# Table of density, volume per atom and minimum optical phonon frequency for crystals of space group I-4m2

Density, volume per atom and minimum optical phonon frequency, calculated with PET-MAD-S 1.6 in UPET 0.3.1, for 12 crystals of space group I-4m2. Values are below.

| crystal | density (g/cm³) | volume per atom (Å³) | min. optical phonon at Γ (cm⁻¹) |
|---|---|---|---|
| AlGa2SbP2 | 4.21 | 23.0 | 73.95 |
| AlGa2SbN2 | 5.51 | 15.9 | -44.35 |
| YAlIn2N4 | 6.84 | 12.2 | -254.11 |
| Si5Ge | 2.87 | 20.6 | 122.69 |
| LaV2InO8 | 4.89 | 13.7 | -80.70 |
| RbCd2AsS | 4.36 | 31.8 | 32.77 |
| AlGa2SbAs2 | 4.89 | 24.8 | 69.45 |
| Zn2CdTe3 | 5.66 | 30.6 | 43.23 |
| Ga3Sb2As | 5.45 | 26.8 | 63.63 |
| Al3Ga2As5 | 4.32 | 22.9 | 62.84 |
| Ga2GeTe4 | 6.16 | 27.8 | -106.15 |
| In3Sb2As | 5.62 | 32.7 | 45.25 |

Trend: higher density, lower minimum optical phonon frequency. It holds for most rows, not all. In3Sb2As and LaV2InO8 go against this. Density: 5.62 g/cm³ for In3Sb2As, 4.89 g/cm³ for LaV2InO8. Minimum optical phonon frequency: 45.25 cm⁻¹ for In3Sb2As, -80.70 cm⁻¹ for LaV2InO8. So In3Sb2As has the higher density but the higher minimum optical phonon frequency. Si5Ge has the highest minimum optical phonon frequency in the table, 122.69 cm⁻¹. YAlIn2N4 has the lowest, -254.11 cm⁻¹.

Reading the phonon table: negative entries mark imaginary frequencies. Where one appears, the structure is not stable in this form.